Using SIESTA with WC, we obtained the ionisation energy and minimum direct gap of 13 films that contain zinc, listed below. Structural relaxation was done separately, with PBEsol.

```
crystal	crystal structure	film	ionisation energy (eV)	minimum direct gap (eV)
ZnSb(010)	Pbca	7.7 Å	4.483	0.98
ZnCdHgTe3(010)	Imm2	9.0 Å	5.119	1.39
ZnCd2Te2Se(11-20)	P3m1	8.8 Å	5.354	1.60
ZnO(100)	P4_2/mnm	5.5 Å	5.287	1.74
ZnHg3Te2Se2(010)	Cm	4.4 Å	5.261	1.84
ZnCd2SeS2(100)	Imm2	6.1 Å	5.888	2.06
ZnCd3Se3S(010)	Cm	6.2 Å	5.951	2.12
Mg3Zn2O5(110)	I4/mmm	8.5 Å	4.638	2.35
MgZn2O3(100)	Cmc2_1	4.9 Å	6.320	2.49
ZnSiO3(001)	C2/m	22.1 Å	7.714	2.77
ZnBe3Se2S2(11-20)	R3m	7.2 Å	6.064	2.87
Mg2Zn3S5(11-20)	R3m	7.7 Å	6.214	3.07
TiZnO3(0001)	R-3	9.2 Å	6.518	3.28
```

The minimum direct gap is largest for TiZnO3(0001) (3.28 eV) and smallest for ZnSb(010) (0.98 eV). As a general tendency, the minimum direct gap is larger in crystals whose ionisation energy is higher. Compare ZnCd2Te2Se(11-20) and Mg3Zn2O5(110): the ionisation energy is higher for ZnCd2Te2Se(11-20) (5.354 eV against 4.638 eV), while the minimum direct gap of ZnCd2Te2Se(11-20) is smaller (1.60 eV against 2.35 eV). For the 3 crystals that contain tellurium, the minimum direct gap averages 1.61 eV. The other crystals average 2.37 eV.